# Zinc vacancies: calculated defect formation energy, maximum atomic spin moment, maximum shift of a host atom and maximum gap near the Fermi level

All entries in the table below, the defect formation energy, maximum atomic spin moment, maximum shift of a host atom and maximum gap near the Fermi level of 10 zinc vacancies, are results of calculations with r2SCAN performed in the unnamed plane-wave code.

```json
[
  {"crystal": "TiZnO3", "crystal structure": "R-3", "defect": "Zn vacancy, cell of 39 atoms", "defect formation energy (eV)": 6.55, "max. spin moment of an atom (μB)": 0.151, "max. shift of a host atom (Å)": 0.2, "max. gap near the Fermi level (eV)": 3.4},
  {"crystal": "ZnN6", "crystal structure": "C2", "defect": "Zn vacancy, cell of 27 atoms", "defect formation energy (eV)": 4.99, "max. spin moment of an atom (μB)": 0.160, "max. shift of a host atom (Å)": 0.8, "max. gap near the Fermi level (eV)": 3.5},
  {"crystal": "ZnAl2Se4", "crystal structure": "I-4", "defect": "Zn vacancy, cell of 34 atoms", "defect formation energy (eV)": 3.74, "max. spin moment of an atom (μB)": 0.202, "max. shift of a host atom (Å)": 0.1, "max. gap near the Fermi level (eV)": 2.5},
  {"crystal": "Zn2SiO4", "crystal structure": "I-42d", "defect": "Zn vacancy, cell of 27 atoms", "defect formation energy (eV)": 7.16, "max. spin moment of an atom (μB)": 0.204, "max. shift of a host atom (Å)": 0.1, "max. gap near the Fermi level (eV)": 3.5},
  {"crystal": "MgZn3F8", "crystal structure": "Immm", "defect": "Zn vacancy (site 1 of 2), cell of 35 atoms", "defect formation energy (eV)": 8.98, "max. spin moment of an atom (μB)": 0.229, "max. shift of a host atom (Å)": 0.2, "max. gap near the Fermi level (eV)": 5.2},
  {"crystal": "Zn3TeO6", "crystal structure": "R3", "defect": "Zn vacancy (site 1 of 3), cell of 39 atoms", "defect formation energy (eV)": 6.19, "max. spin moment of an atom (μB)": 0.255, "max. shift of a host atom (Å)": 0.2, "max. gap near the Fermi level (eV)": 1.8},
  {"crystal": "MgZnO2", "crystal structure": "P-4m2", "defect": "Zn vacancy, cell of 31 atoms", "defect formation energy (eV)": 6.60, "max. spin moment of an atom (μB)": 0.315, "max. shift of a host atom (Å)": 0.2, "max. gap near the Fermi level (eV)": 2.5},
  {"crystal": "Mg2Zn3O5", "crystal structure": "R3m", "defect": "Zn vacancy (site 2 of 3), cell of 29 atoms", "defect formation energy (eV)": 6.14, "max. spin moment of an atom (μB)": 0.366, "max. shift of a host atom (Å)": 0.2, "max. gap near the Fermi level (eV)": 1.9},
  {"crystal": "Zn2CdO3", "crystal structure": "P6_3mc", "defect": "Zn vacancy (site 1 of 2), cell of 47 atoms", "defect formation energy (eV)": 5.92, "max. spin moment of an atom (μB)": 0.394, "max. shift of a host atom (Å)": 0.2, "max. gap near the Fermi level (eV)": 0.5},
  {"crystal": "MgZn2O3", "crystal structure": "P6_3mc", "defect": "Zn vacancy (site 1 of 2), cell of 47 atoms", "defect formation energy (eV)": 6.17, "max. spin moment of an atom (μB)": 0.426, "max. shift of a host atom (Å)": 0.2, "max. gap near the Fermi level (eV)": 1.7}
]
```

On the whole, the maximum gap near the Fermi level is smaller in crystals whose maximum atomic spin moment is larger, although not in every case. The tendency breaks down for the Zn vacancy in MgZn3F8 and the Zn vacancy in TiZnO3: the Zn vacancy in MgZn3F8 has the larger maximum atomic spin moment of the two (0.229 μB against 0.151 μB), yet its maximum gap near the Fermi level (5.2 eV) is larger than that of the Zn vacancy in TiZnO3 (3.4 eV). If we separate out the 7 crystals that contain oxygen, their mean maximum gap near the Fermi level comes to 2.2 eV, while the rest average 3.7 eV. In this set, no crystal exceeds the Zn vacancy in MgZn3F8 in maximum gap near the Fermi level (5.2 eV), and none falls below the Zn vacancy in Zn2CdO3 (0.5 eV).